We calculated the volume per atom and maximum zone-centre phonon frequency without LO shift of 17 crystals that contain lead with LDA, using SIESTA. The results are listed below.

```
crystal	structure	volume per atom (Å³)	max. phonon at Γ, no LO shift (cm⁻¹)
Sr2ZrPbO6	P4/mmm	14.2	815
ScNbPb2O6	Pmm2	13.2	757
Si6SnPb	R3m	23.4	450
PbO	P4/nmm	19.2	426
AlPbTe	R-3m	30.8	344
LiGePb	P6_3/mmc	21.7	300
ZnPbS2	P-6m2	25.2	296
GePbAs2	I-42d	25.0	269
PbAs2Te2S2	R3m	24.0	230
MgPbTeSe	R3m	26.6	212
GeSn3Pb4	P2	35.8	194
Pb2Bi2Se5	P-3m1	27.7	177
Pb2SeO	P-4m2	22.9	175
CuPbTe2	P4/mmm	26.7	166
CdPbTe2	P3m1	38.4	156
SnPb2Se3	Immm	27.5	141
Pb3SbN	Pm-3m	25.3	83
```

There is a tendency for the maximum zone-centre phonon frequency without LO shift to be lower when the volume per atom is larger. AlPbTe and Pb2SeO go against this tendency. AlPbTe has the larger volume per atom (30.8 Å³ against 22.9 Å³), yet its maximum zone-centre phonon frequency without LO shift is higher: 344 cm⁻¹ against 175 cm⁻¹. GeSn3Pb4 and Pb3SbN also go against the tendency. With 35.8 Å³, GeSn3Pb4 has a larger volume per atom than Pb3SbN with 25.3 Å³. Its maximum zone-centre phonon frequency without LO shift is nevertheless higher: 194 cm⁻¹ against 83 cm⁻¹. The mean volume per atom is 17.4 Å³ among the 4 crystals that contain oxygen and 27.5 Å³ among the rest. CdPbTe2 has the largest volume per atom in the table, 38.4 Å³, and ScNbPb2O6 has the smallest volume per atom, 13.2 Å³.